Mean nearest-neighbour distance, minimum direct gap and density for a set of crystals of two elements

The table lists the mean nearest-neighbour distance, minimum direct gap and density of 10 crystals of two elements. All values were calculated with SOGGA in VASP.

```
crystal           mean nearest-neighbour distance (Å)  minimum direct gap (eV)  density (g/cm³)
PtS (P4_2/mmc)                                  2.298                    0.511             10.4
Cu2O (Pn-3m)                                    1.827                    0.537              6.3
ZnTe (P6_422)                                   2.649                    0.538              6.5
SnO2 (rutile)                                   2.063                    0.926              6.9
WO3 (P6/mmm)                                    1.903                    1.345              6.4
GeO2 (rutile)                                   1.882                    1.647              6.2
Al4C3 (R-3m)                                    1.964                    1.830              3.0
TiO2 (I4_1/amd)                                 1.928                    2.421              3.9
BP (zinc blende)                                1.953                    3.336              3.0
BeO (P4_2/mnm)                                  1.617                    7.003              2.9
```

The minimum direct gap was largest for BeO and smallest for PtS, with values of 7.003 eV and 0.511 eV. Where the minimum direct gap was larger, the density was mostly lower. An example that did not follow was SnO2 against Cu2O. The minimum direct gap was 0.926 eV for SnO2 and 0.537 eV for Cu2O, yet the density of SnO2 (6.9 g/cm³) was higher than that of Cu2O (6.3 g/cm³).